### Crystals of space group Immm: calculated Fermi velocity, mean nearest-neighbour distance and lattice parameter b

This table collects calculated Fermi velocity, mean nearest-neighbour distance and lattice parameter b for 18 crystals of space group Immm, obtained with PBEsol in the unnamed code.

<table>
<tr><th>crystal</th><th>mean Fermi velocity (×10⁵ m/s)</th><th>mean nearest-neighbour distance (Å)</th><th>b (Å)</th></tr>
<tr><td>AuPd2</td><td>2.98</td><td>2.7787</td><td>3.93</td></tr>
<tr><td>Nb3Al</td><td>3.23</td><td>2.7626</td><td>4.50</td></tr>
<tr><td>VAu2</td><td>2.23</td><td>2.7476</td><td>3.56</td></tr>
<tr><td>NbMo3</td><td>7.15</td><td>2.7238</td><td>4.47</td></tr>
<tr><td>WMo3</td><td>7.05</td><td>2.7155</td><td>4.44</td></tr>
<tr><td>PtRh2</td><td>4.08</td><td>2.6919</td><td>3.82</td></tr>
<tr><td>In3Ni</td><td>8.63</td><td>2.6878</td><td>4.33</td></tr>
<tr><td>HfSi2</td><td>5.79</td><td>2.6762</td><td>3.40</td></tr>
<tr><td>PdRh2</td><td>3.24</td><td>2.6722</td><td>3.79</td></tr>
<tr><td>VMo3</td><td>6.70</td><td>2.6701</td><td>4.36</td></tr>
<tr><td>Rh2Ru</td><td>5.04</td><td>2.6410</td><td>3.77</td></tr>
<tr><td>AlMo3</td><td>3.88</td><td>2.6392</td><td>4.38</td></tr>
<tr><td>HfNbSi2</td><td>6.30</td><td>2.6272</td><td>4.68</td></tr>
<tr><td>TiSi2</td><td>5.95</td><td>2.6244</td><td>3.39</td></tr>
<tr><td>NiRh2</td><td>2.71</td><td>2.5739</td><td>3.64</td></tr>
<tr><td>Cu2Ag</td><td>10.59</td><td>2.5591</td><td>3.45</td></tr>
<tr><td>AlRu3</td><td>3.24</td><td>2.5066</td><td>4.32</td></tr>
<tr><td>LiGe</td><td>6.67</td><td>2.4544</td><td>5.36</td></tr>
</table>

Sorting by the lattice parameter b gives no clear order in the Fermi velocity.